## Record of mean nearest-neighbour distance, density and band gap for crystals that contain oxygen

For 12 crystals that contain oxygen, the mean nearest-neighbour distance, density and band gap were calculated with r2SCAN+D3(BJ)-ATM using the unnamed plane-wave code. The results are tabulated below. Mean atomic masses were taken from the formulas, not from the calculations.

| crystal | structure | mean nearest-neighbour distance (Å) | mean atomic mass (u) | density (g/cm³) | band gap (eV) |
|---|---|---|---|---|---|
| Ba2TaBiO6 | Fm-3m | 2.2274 | 76.1 | 8.0 | 2.98 |
| CsTaO3 | cubic perovskite | 2.2216 | 72.4 | 8.7 | 2.27 |
| HfSn3O8 | C222 | 2.0490 | 55.2 | 6.7 | 3.21 |
| ZnCdO2 | P3m1 | 2.0110 | 52.4 | 6.3 | 0.43 |
| CdCu3SiSnO8 | R3m | 1.8582 | 41.3 | 6.2 | 0.96 |
| YScNb2O8 | P2 | 1.9502 | 37.3 | 5.2 | 4.01 |
| MgZn2O3 | P3m1 | 1.9631 | 33.8 | 4.8 | 1.78 |
| BSbO4 | I4_1/amd | 1.5716 | 32.8 | 6.1 | 2.48 |
| AlGaO3 | C2/m | 1.7982 | 28.9 | 4.8 | 4.28 |
| Si4GeSnO12 | C2 | 1.6406 | 27.5 | 3.5 | 4.48 |
| Si2GeO6 | C2 | 1.6289 | 25.0 | 3.3 | 5.62 |
| LiAlO2 | R-3m | 1.9509 | 16.5 | 3.5 | 7.57 |

Crystals with a higher mean atomic mass mostly had a higher density as well. Against this tendency, the density of Ba2TaBiO6 (8.0 g/cm³) was lower than that of CsTaO3 (8.7 g/cm³), even though Ba2TaBiO6 had the higher mean atomic mass (76.1 u against 72.4 u). Ba2TaBiO6 had heavier atoms than CsTaO3 and was still less dense. This followed entirely from the larger volume per atom, 15.83 Å³ compared with 13.82 Å³, since density is mean atomic mass over volume per atom. The 3 crystals that contain silicon had a mean density of 4.3 g/cm³. The others had a mean of 6.0 g/cm³.